## Table of density, band gap and static permittivity for crystals that contain indium

Calculated values of density, band gap and static permittivity are given for 12 crystals that contain indium. All calculations were carried out in VASP 6.6.1 at the PBEsol level. With PBEsol, band gaps are generally obtained smaller than in measurements.

| crystal | density (g/cm³) | band gap (eV) | static relative permittivity |
|---|---|---|---|
| GaInF6 (R-3) | 4.70 | 4.43 | 6.4 |
| ScInF6 (R-3) | 3.59 | 5.91 | 6.7 |
| AlInB2O6 (R-3) | 4.71 | 4.05 | 9.2 |
| AlInCdSe4 (I-4) | 5.10 | 1.40 | 10.4 |
| Al2InBN4 (P-42m) | 4.78 | 1.98 | 11.4 |
| Zn2GaIn3O8 (R-3m) | 6.57 | 1.37 | 11.8 |
| Sc2InCu3O6 (C2/m) | 5.23 | 1.80 | 12.2 |
| ScGaIn2N4 (P-42m) | 5.91 | 1.32 | 12.5 |
| Rb2LiInCl6 (Fm-3m) | 3.27 | 2.91 | 13.0 |
| AlGa2InO6 (R3) | 6.22 | 2.62 | 14.0 |
| LuScIn2N4 (P2/m) | 8.47 | 1.66 | 44.1 |
| ScGa2In3N6 (C2/m) | 7.49 | 1.08 | 54.7 |

The lowest static permittivity was calculated for GaInF6, 6.4, whereas ScGa2In3N6 reaches the highest static permittivity in the set, 54.7. A broad positive relation between density and static permittivity is observed: a higher density mostly goes with a higher static permittivity. A counterexample is AlInCdSe4, whose density (5.10 g/cm³) is higher than that of Rb2LiInCl6 (3.27 g/cm³) but whose static permittivity (10.4) is lower than the value for Rb2LiInCl6 (13.0). The mean static permittivity is 30.7 among the 4 crystals that contain nitrogen and 10.5 among those that do not.